Computed minimum direct gap, electron affinity and ionisation energy of selected films that contain sulfur

Calculations with LDA in CP2K 2026.2 provided the minimum direct gap, electron affinity and ionisation energy of the 14 films that contain sulfur in the table. All crystal structures were relaxed beforehand with r2SCAN.

| crystal | crystal structure | film | minimum direct gap (eV) | electron affinity (eV) | ionisation energy (eV) |
|---|---|---|---|---|---|
| SnSeS(110) | Imma | 8.0 Å | 0.58 | 5.4 | 6.0 |
| CdAg2SiS4(100) | I-42m | 13.8 Å | 0.78 | 5.4 | 6.1 |
| MgS2(11-20) | R-3m | 9.8 Å | 1.09 | 4.2 | 5.0 |
| CuInS2(110) | I-42d | 3.9 Å | 1.45 | 4.2 | 5.7 |
| Cd5Se4S(100) | Immm | 3.9 Å | 1.61 | 4.3 | 5.7 |
| In3BiS6(010) | P2_1/m | 3.9 Å | 1.74 | 4.4 | 6.2 |
| CdBiS2Br(010) | C2/m | 8.0 Å | 1.74 | 4.6 | 6.3 |
| CdPbSeS(11-20) | R3m | 6.1 Å | 1.79 | 3.8 | 5.2 |
| Zn2Cd2HgS5(11-20) | R3m | 6.0 Å | 1.82 | 4.3 | 6.2 |
| Na4ZnCdS4(001) | I222 | 10.9 Å | 1.92 | 3.0 | 5.0 |
| Na3SbS4(001) | I-43m | 7.1 Å | 2.06 | 4.4 | 6.4 |
| MgCdS2(11-20) | R3m | 8.1 Å | 2.22 | 4.1 | 6.4 |
| ZnS(110) | zinc blende | 9.5 Å | 2.24 | 3.8 | 6.0 |
| Mg3Se2S(11-20) | P3m1 | 4.1 Å | 2.74 | 3.6 | 6.3 |

A larger electron affinity is mostly accompanied by a smaller minimum direct gap in this table. Although the electron affinity of Na3SbS4(001) (4.4 eV) is larger than that of MgS2(11-20) (4.2 eV), the minimum direct gap of Na3SbS4(001) (2.06 eV) is larger than that of MgS2(11-20) (1.09 eV). Likewise, the electron affinity of In3BiS6(010) (4.4 eV) is larger than that of CuInS2(110) (4.2 eV), while the minimum direct gap of In3BiS6(010) (1.74 eV) is larger than that of CuInS2(110) (1.45 eV). With 2.74 eV, the minimum direct gap of Mg3Se2S(11-20) is the largest in the set. With 0.58 eV, that of SnSeS(110) is the smallest.